Energy above the bulk, band gap, work function and layer spacing for a set of sheets that contain chlorine

The table lists the energy above the bulk, band gap, work function and layer spacing of 8 sheets that contain chlorine, calculated with rev-vdW-DF2 in VASP.

| crystal | form | energy above the bulk (J/m²) | band gap (eV) | work function (eV) | layer spacing (Å) |
|---|---|---|---|---|---|
| VCrCl6 | 2 layers | 0.2 | 0.000 | 6.05 | 5.73 |
| FeCl2 | 4 layers | 0.2 | 0.000 | 5.69 | 5.90 |
| FeNiCl4 | 2 layers | 0.2 | 0.000 | 5.87 | 5.78 |
| NbBiCl | 3 layers | 0.3 | 0.000 | 4.07 | 7.69 |
| TiClO | 2 layers | 0.2 | 0.000 | 5.39 | 7.58 |
| YCl | 3 layers | 0.2 | 0.000 | 4.97 | 9.34 |
| CuCl2 | 2 layers | 0.2 | 0.000 | 6.72 | 5.72 |
| In2SbCl | 2 layers | 0.1 | 0.000 | 4.77 | 6.55 |

In most cases the layer spacing is smaller where the work function is larger. For TiClO and In2SbCl the trend does not hold: TiClO has the larger work function (5.39 eV, 4.77 eV for In2SbCl), and its layer spacing of 7.58 Å is larger than the 6.55 Å of In2SbCl. YCl has the largest layer spacing in the table (9.34 Å), and CuCl2 has the smallest layer spacing (5.72 Å).